**Table of band gap, ionisation energy and electron affinity for films with (110) faces**

The table below lists the band gap, ionisation energy and electron affinity of 10 films with (110) faces, all calculated with PBE in SIESTA 5.4.2. These runs start from structures that PBEsol had already relaxed.

```
crystal	crystal structure	film	band gap (eV)	ionisation energy (eV)	electron affinity (eV)
GaSb(110)	zinc blende	10.8 Å	0.56	4.35	3.8
Ge(110)	Ia-3	4.9 Å, H-capped	1.54	4.80	3.3
AlGaO3(110)	C2/m	8.7 Å	2.67	6.71	4.0
Mg3ZnO4(110)	P4/mmm	8.5 Å	2.70	4.64	1.9
GeO2(110)	C222_1	13.2 Å	0.69	6.85	6.2
BN(110)	zinc blende	5.1 Å	2.53	6.50	4.0
AlSb(110)	zinc blende	19.6 Å	0.63	4.65	4.0
Sc3AlInN5(110)	I4mm	6.7 Å	0.99	3.63	2.6
Al5P3N2(110)	–	10 Å, N at the surface	0.26	4.71	4.4
SiO2(110)	rutile	11.9 Å	3.91	7.96	4.1
```

Electron affinity and ionisation energy tend to move together here. The crystals with a larger electron affinity mostly show a higher ionisation energy. This does not hold for Al5P3N2(110) and AlGaO3(110), though: the electron affinity of Al5P3N2(110) is larger (4.4 eV compared with 4.0 eV), yet its ionisation energy is lower than that of AlGaO3(110) (4.71 eV compared with 6.71 eV).